Crystals with the rock-salt structure: lattice parameter a and density

In the table, 9 crystals with the rock-salt structure are given with their lattice parameter a and density, which were obtained from SevenNet-l3i5+D3(BJ) calculations in SevenNet 0.13.0. The mean atomic mass is not a calculated result but follows from the formula.

```
crystal  a (Å)  density (g/cm³)  mean atomic mass (u)
KF        5.34            2.528                    29
CaS       5.64            2.671                    36
NaF       4.62            2.822                    21
MgO       4.20            3.602                    20
SrS       5.99            3.700                    60
CaSe      5.88            3.890                    60
BaS       6.39            4.316                    85
CdS       5.43            5.989                    72
ZnO       4.30            6.785                    41
```

- For ZnO, a density of 6.785 g/cm³ is calculated, which is the highest in the table. The lowest density is that of KF, 2.528 g/cm³.
- Crystals with a higher mean atomic mass tend to have a higher density as well.
- This does not hold for every pair. KF has a higher mean atomic mass than MgO (29 u against 20 u), but a lower density (2.528 g/cm³ against 3.602 g/cm³).
- For KF and MgO, the ordering in density is set by the volume per atom. The atoms of KF take up more room (19.08 Å³ against 9.29 Å³), and this outweighs their higher mass, since density is the ratio of the two.
- Down the group, the density is found to increase at each step (CaS 2.671 g/cm³, SrS 3.700 g/cm³, BaS 4.316 g/cm³).